# Table of bulk modulus, mean nearest-neighbour distance and shear modulus, crystals that contain silicon

For 13 crystals that contain silicon, bulk modulus, mean nearest-neighbour distance and shear modulus were calculated with SevenNet-l3i5, using SevenNet 0.13.0. The results are tabulated below. Unlike the other columns, mean atomic mass is fixed by the formula.

```json
[
  {"crystal": "SiGeAs2O (Cc)", "bulk modulus (GPa)": 12.72, "mean nearest-neighbour distance (Å)": 2.0011, "shear modulus (GPa)": 13.24, "mean atomic mass (u)": 53},
  {"crystal": "Ni2SiGe (Pmc2_1)", "bulk modulus (GPa)": 163.71, "mean nearest-neighbour distance (Å)": 2.3213, "shear modulus (GPa)": 49.46, "mean atomic mass (u)": 55},
  {"crystal": "CoPdSi2 (Pmmn)", "bulk modulus (GPa)": 98.45, "mean nearest-neighbour distance (Å)": 2.3625, "shear modulus (GPa)": 35.16, "mean atomic mass (u)": 55},
  {"crystal": "HfTiNiSi2 (I-4m2)", "bulk modulus (GPa)": 138.11, "mean nearest-neighbour distance (Å)": 2.4919, "shear modulus (GPa)": 30.31, "mean atomic mass (u)": 68},
  {"crystal": "SiO2 (P3_121)", "bulk modulus (GPa)": 30.69, "mean nearest-neighbour distance (Å)": 1.6253, "shear modulus (GPa)": 40.87, "mean atomic mass (u)": 20},
  {"crystal": "Ti2Co2MoSi3 (Cmcm)", "bulk modulus (GPa)": 196.80, "mean nearest-neighbour distance (Å)": 2.3519, "shear modulus (GPa)": 73.51, "mean atomic mass (u)": 49},
  {"crystal": "CaCdSi2O6 (C2/c)", "bulk modulus (GPa)": 74.29, "mean nearest-neighbour distance (Å)": 1.7613, "shear modulus (GPa)": 31.65, "mean atomic mass (u)": 30},
  {"crystal": "NiPd3Ru2Si3 (Pm)", "bulk modulus (GPa)": 217.44, "mean nearest-neighbour distance (Å)": 2.4081, "shear modulus (GPa)": 49.43, "mean atomic mass (u)": 74},
  {"crystal": "FeRuSiP (Pm)", "bulk modulus (GPa)": 221.45, "mean nearest-neighbour distance (Å)": 2.3095, "shear modulus (GPa)": 85.39, "mean atomic mass (u)": 54},
  {"crystal": "NbCoSi (half-Heusler)", "bulk modulus (GPa)": 180.67, "mean nearest-neighbour distance (Å)": 2.4529, "shear modulus (GPa)": 33.88, "mean atomic mass (u)": 60},
  {"crystal": "La2MnCoSiGe (Pm)", "bulk modulus (GPa)": 54.06, "mean nearest-neighbour distance (Å)": 2.5868, "shear modulus (GPa)": 21.63, "mean atomic mass (u)": 82},
  {"crystal": "Pd6Si5Ge (P4mm)", "bulk modulus (GPa)": 131.87, "mean nearest-neighbour distance (Å)": 2.4881, "shear modulus (GPa)": 13.45, "mean atomic mass (u)": 71},
  {"crystal": "Pd2PtIrSi4 (Pm)", "bulk modulus (GPa)": 163.88, "mean nearest-neighbour distance (Å)": 2.4219, "shear modulus (GPa)": 37.67, "mean atomic mass (u)": 89}
]
```

Bulk modulus ranges from 12.72 GPa for SiGeAs2O to 221.45 GPa for FeRuSiP. Bulk modulus and shear modulus tend to rise together: where bulk modulus is higher, shear modulus is usually higher. The tendency does not hold for HfTiNiSi2 and SiO2. Despite a higher bulk modulus (138.11 GPa against 30.69 GPa), HfTiNiSi2 has a lower shear modulus, 30.31 GPa against 40.87 GPa. Averaged over the 3 crystals that contain oxygen, bulk modulus is 39.23 GPa. Over the remaining crystals it is 156.64 GPa.

Some of these crystals exist only on paper. The calculations do not show which of them can be made.